We look at 8 crystals of space group Pbcn in this table. The columns hold the volume per atom and band gap. Every value was calculated with VASP using PBEsol.

<table>
<tr><th>crystal</th><th>volume per atom (Å³)</th><th>band gap (eV)</th></tr>
<tr><td>Fe2N</td><td>9.002</td><td>0.00</td></tr>
<tr><td>CrO2</td><td>9.154</td><td>0.00</td></tr>
<tr><td>Ga2O3</td><td>9.472</td><td>2.41</td></tr>
<tr><td>WO2</td><td>10.895</td><td>0.00</td></tr>
<tr><td>NbO2</td><td>11.606</td><td>0.00</td></tr>
<tr><td>Mo2C</td><td>12.216</td><td>0.00</td></tr>
<tr><td>PbO2</td><td>13.735</td><td>0.00</td></tr>
<tr><td>PbSe2</td><td>29.680</td><td>0.00</td></tr>
</table>

Now compare volume per atom and band gap. In this table there is no clear relation between them. For PbSe2 the volume per atom is 29.680 Å³. No crystal in the table goes above that. For Fe2N it is 9.002 Å³, and none goes below. In this table, 5 crystals contain oxygen. Their mean volume per atom is 10.972 Å³. The remaining crystals average 16.966 Å³.

Keep in mind that PBEsol tends to give band gaps smaller than measured values.